This table holds calculated density, maximum zone-centre phonon frequency without LO shift, band gap and minimum optical phonon frequency for 9 crystals of space group I4/mmm that contain chlorine. The method was PBEsol, and the program Quantum ESPRESSO 7.5.

```
crystal	density (g/cm³)	max. phonon at Γ, no LO shift (cm⁻¹)	band gap (eV)	min. optical phonon at Γ (cm⁻¹)
Li3Cl2F	2.2	520.8	6.022	-220.44
K2MgCl4	2.2	310.8	4.876	55.38
Na3Cl2F	2.3	282.8	4.860	-101.81
Na3BrCl2	2.6	180.5	4.537	55.39
Cs2SnBr4Cl2	4.2	280.1	1.393	26.56
CsAuCl3	5.0	334.1	0.530	36.47
Ag3BrCl2	6.2	181.7	0.435	26.14
Cu3BrCl2	5.7	210.8	0.271	-50.59
Au3BrCl2	9.6	192.1	0.000	25.67
```

A larger band gap mostly goes together with a lower density in this table. Ag3BrCl2 and Cu3BrCl2 do not follow the tendency. The band gap is 0.435 eV for Ag3BrCl2 and 0.271 eV for Cu3BrCl2, so larger for Ag3BrCl2, while the density of Ag3BrCl2 (6.2 g/cm³) is higher than that of Cu3BrCl2 (5.7 g/cm³).

Measured band gaps are usually larger than those obtained with PBEsol. Negative entries in the phonon frequency table are to be read as imaginary frequencies, and each one shows that the structure, as given, is not stable.